The table below lists 14 point defects in crystals that contain gallium with their maximum shift of a host atom and defect formation energy. All values were calculated with MACE-MPA-0 in MACE 0.3.16.

```
crystal      crystal structure                                                                                       defect  max. shift of a host atom (Å)  defect formation energy (eV)
Ga2InAu2              P6_3/mmc                                                                 Ga vacancy, cell of 29 atoms                           0.11                           0.9
GaIn2As2P                   Cm                                   In-on-Ga antisite (next to 3 As and 1 P), cell of 24 atoms                           0.13                           0.2
Al2Ga3InSb6                 Cm                                            Sb-on-Ga antisite (site 2 of 2), cell of 36 atoms                           0.21                           1.0
Al2GaInSe6                  R3                                                            In interstitial, cell of 31 atoms                           0.65                           0.2
Ga5InN6                     Pm                                            In-on-Ga antisite (site 3 of 5), cell of 24 atoms                           0.17                           1.4
GaIn2P3                   P3m1  In-on-P antisite (next to 4 In), +0.5% biaxial strain in the (0001) plane, cell of 24 atoms                           0.24                           2.0
Al5Ga3As8                   Cm                                                   Al vacancy (site 2 of 4), cell of 31 atoms                           0.25                           3.1
Ti6Al5Ga                  C2/m                                            Ga-on-Al antisite (site 1 of 3), cell of 36 atoms                           0.02                          -0.1
Ga2AsN                    P3m1                                                            As interstitial, cell of 33 atoms                           2.29                           2.4
AlGa3In2As6                 Pm                                            As-on-In antisite (site 1 of 2), cell of 24 atoms                           0.08                           1.3
Ga4SbAs3                 P-43m                                                          As-on-Sb antisite, cell of 32 atoms                           0.12                          -0.5
Ga2BAs3                   P3m1                                                                  B vacancy, cell of 23 atoms                           0.54                          -0.2
Ga2Ag9Sn                 P-3m1                                                             O interstitial, cell of 37 atoms                           0.51                          -0.9
GaAs               zinc blende                                                                 Ga vacancy, cell of 53 atoms                           0.24                           1.3
```

In this table there is no clear relation between maximum shift of a host atom and defect formation energy. Among these crystals, the Al vacancy in Al5Ga3As8 has the highest defect formation energy (3.1 eV) and the O interstitial in Ga2Ag9Sn the lowest (-0.9 eV). All defects here are neutral. Their energies refer to atoms exchanged with the pure elements.